Below you will find 9 films with (0001) faces that contain silicon with their density of states near the Fermi level, work function and surface energy, all of them computed with PBEsol in GPAW.

```
crystal	crystal structure	film	DOS within 0.2 eV of the Fermi level (states/eV per atom)	work function (eV)	surface energy (J/m²)
Co3Si(0001)	P6_3/mmc	7.8 Å	1.651	5.023	2.561
VSi2(0001)	P6_222	10.5 Å	0.895	4.206	2.391
NbSi2(0001)	P6_422	6.6 Å	0.890	4.141	2.505
AlMoSi(0001)	P3_212	6.6 Å	0.817	4.213	2.317
TaSiGe(0001)	P3_212	8.9 Å	0.705	4.325	2.292
TaSi2(0001)	P6_422	13.1 Å	0.639	4.266	2.598
NiSi2(0001)	CdI2 type	10.6 Å	0.471	5.431	1.750
Rh3Si2(0001)	P-3m1	15.1 Å	0.452	4.747	1.901
Pt2Si3(0001)	P6_3/mmc	18.0 Å	0.306	4.317	1.331
```

As a rule, a higher surface energy goes with a higher density of states near the Fermi level in this table, with some exceptions. Compare TaSi2(0001) and VSi2(0001): the surface energy is higher for TaSi2(0001) (2.598 J/m², against 2.391 J/m²), but the density of states near the Fermi level is lower (0.639 states/eV per atom, against 0.895 states/eV per atom). The lowest density of states near the Fermi level belongs to Pt2Si3(0001), at 0.306 states/eV per atom. The highest belongs to Co3Si(0001), at 1.651 states/eV per atom.